Crystals that contain sulfur: mean nearest-neighbour distance, elastic constant C44 and formation energy

For each of 17 crystals that contain sulfur, the file records the mean nearest-neighbour distance, elastic constant C44 and formation energy as calculated with MACE-MPA-0+D3(BJ) using MACE.

| crystal | structure | mean nearest-neighbour distance (Å) | C44 (GPa) | formation energy (eV/atom) |
|---|---|---|---|---|
| InBi3S6 | R3m | 2.72 | 15 | −0.527 |
| Mg2Zn3HgS6 | P3m1 | 2.37 | 18 | −0.947 |
| SnSeS | P3m1 | 2.63 | 9 | −0.470 |
| Zn3CdS4 | P-43m | 2.36 | 39 | −0.810 |
| ZrTiSe2S2 | P3m1 | 2.53 | 6 | −1.371 |
| Zn3Hg3Te5S | P3m1 | 2.65 | 12 | −0.226 |
| Cs2MgS2O6 | R-3m | 1.90 | 19 | −2.009 |
| Ba2Ca2BiAsS | I4mm | 2.96 | 8 | −1.367 |
| ZnCd2Te2S | P3m1 | 2.64 | 9 | −0.369 |
| Zn5CdSe2S4 | P3m1 | 2.36 | 21 | −0.760 |
| NaTaSO2 | P4/mmm | 2.24 | 47 | −2.192 |
| Y2Te2S | R-3m | 2.93 | 1 | −1.535 |
| CuSiSbS | R3m | 2.27 | 19 | −0.170 |
| Ga2In2Te3S | R3m | 2.63 | 13 | −0.341 |
| ZrHf4Ti3S16 | P-3m1 | 2.49 | 8 | −1.557 |
| TiSnS4 | P3m1 | 2.50 | 11 | −0.934 |
| Zn2Cd2TeSe2S | P3m1 | 2.51 | 14 | −0.554 |

Crystals with a larger mean nearest-neighbour distance generally have a lower elastic constant C44, although the pattern is not without exceptions. One counter-example is InBi3S6, whose mean nearest-neighbour distance of 2.72 Å is larger than the 2.49 Å of ZrHf4Ti3S16. Even so, its elastic constant C44 is higher, at 15 GPa compared with 8 GPa. The highest elastic constant C44 in the table belongs to NaTaSO2 (47 GPa), and the lowest to Y2Te2S (1 GPa). Although their mean nearest-neighbour distance is almost identical, 2.37 Å for Mg2Zn3HgS6 and 2.36 Å for Zn3CdS4, the two differ markedly in elastic constant C44: 18 GPa against 39 GPa.